### Computed volume per atom and band gap of crystals of space group R-3m

The volume per atom and band gap of 9 crystals of space group R-3m were calculated with LDA in Quantum ESPRESSO and are listed below.

```
crystal   volume per atom (Å³)  band gap (eV)
Sb2S3                    22.75          0.000
Ta2N                     12.88          0.000
Sb2Te2Se                 28.88          0.000
Al2AsP                   16.71          0.000
GaCuO2                   10.55          1.159
B6P                       8.50          2.433
HfGe5N8                  10.37          1.130
Sc5P2N3                  13.19          0.000
MgSiN2                    8.22          4.380
```

Volume per atom: maximum 28.88 Å³ (Sb2Te2Se), minimum 8.22 Å³ (MgSiN2). The band gap tends to be smaller where the volume per atom is larger. An exception: the volume per atom of GaCuO2 is larger than that of HfGe5N8 (10.55 Å³ against 10.37 Å³), but its band gap is larger (1.159 eV against 1.130 eV). For the 4 crystals that contain nitrogen, the volume per atom averages 11.16 Å³. For the remaining crystals it averages 17.48 Å³. Band gaps from LDA usually come out smaller than the measured ones. LDA usually gives volumes slightly smaller than measured, and so densities slightly too high.